## Calculated band gaps of crystals of space group Aem2

For 9 crystals of space group Aem2, the table gives the band gaps as calculated with PBE in Quantum ESPRESSO. The column of mean atomic mass is derived from the formula and is not a result of the calculations.

| crystal | mean atomic mass (u) | band gap (eV) |
|---|---|---|
| Al2GaBN4 | 24 | 3.02 |
| ScAlGaBN4 | 26 | 2.81 |
| Sc2GaBN4 | 28 | 1.50 |
| ZnGa2S4 | 48 | 1.84 |
| AlGaIn2N4 | 48 | 0.84 |
| LaYCuO4 | 51 | 0.00 |
| Zn4TeSe2S | 72 | 1.11 |
| ZnGa2Te4 | 102 | 0.81 |
| In2CdTe2Se2 | 108 | 0.65 |

In the table, Al2GaBN4 has the largest band gap, at 3.02 eV, and LaYCuO4 has the smallest band gap, at 0.00 eV. Crystals with a larger band gap mostly have a lower mean atomic mass.

An exception: ZnGa2Te4, with a larger band gap than LaYCuO4 (0.81 eV against 0.00 eV), has a mean atomic mass of 102 u, which is higher than the 51 u of LaYCuO4. Of the crystals in the table, 3 contain boron. Their mean band gap is 2.44 eV, against 0.88 eV for the remaining ones.